Using SIESTA with optB88-vdW, the band gap and volume per atom were calculated for 6 crystals that contain sodium. The table below shows what came out. Unlike the other columns, the mean atomic mass needs no calculation of this kind. We can work it out from the formula alone.

\begin{tabular}{lrrr}
\hline
crystal & mean atomic mass (u) & band gap (eV) & volume per atom (Å³) \\
\hline
NaPb (P4/mmm) & 115 & 0.000 & 28.69 \\
Na2Au (I4/mcm) & 81 & 0.000 & 25.22 \\
Na2CuCl3 (P-3m1) & 36 & 1.962 & 20.34 \\
NaLiTaNbO6 (C2) & 40 & 3.735 & 13.09 \\
NaLuO2 (I4\_1/amd) & 57 & 3.982 & 12.99 \\
KNaF2 (P4/mmm) & 25 & 5.579 & 16.44 \\
\hline
\end{tabular}

Among these crystals, the volume per atom is largest for NaPb, where it reaches 28.69 Å³. It is smallest for NaLuO2, at 12.99 Å³. As a rule, crystals with a larger band gap have a smaller volume per atom, though the rule does not hold in every case. We can see an exception when we compare KNaF2 with NaLiTaNbO6. KNaF2 has the larger band gap (5.579 eV against 3.735 eV), and yet its volume per atom of 16.44 Å³ is larger than the 13.09 Å³ of NaLiTaNbO6.